The table below collects the calculated density of states near the Fermi level and degree of spin polarisation near the Fermi level of 8 crystals that contain lanthanum, obtained with PBEsol in Quantum ESPRESSO 7.5. Only the mean atomic mass was not calculated, since it follows directly from the formula.

```
crystal	DOS within 0.2 eV of the Fermi level (states/eV per atom)	mean atomic mass (u)	degree of spin polarisation (%)
La2NiGeO6 (P4/mmm)	0.14	50.5	27
SrLaFe2O6 (P4/mmm)	0.31	43.4	46
La2TiVO6 (Fm-3m)	0.42	47.3	25
La2AlFeS6 (Fm-3m)	0.51	55.3	68
LaMn2Ni3 (P6/mmm)	0.79	70.8	15
BaLaCo2O6 (P4/mmm)	0.80	49.0	77
LaCrSi (P4/nmm)	0.80	73.0	38
LaNi4Cu (P-6m2)	0.93	72.9	34
```

Of the crystals listed, BaLaCo2O6 has the highest degree of spin polarisation near the Fermi level, 77 %, and LaMn2Ni3 the lowest, 15 %. Here the density of states near the Fermi level and the degree of spin polarisation near the Fermi level appear to vary independently of each other. Among the 3 crystals that contain nickel, the mean degree of spin polarisation near the Fermi level is 25 %, compared with 51 % for the remaining ones.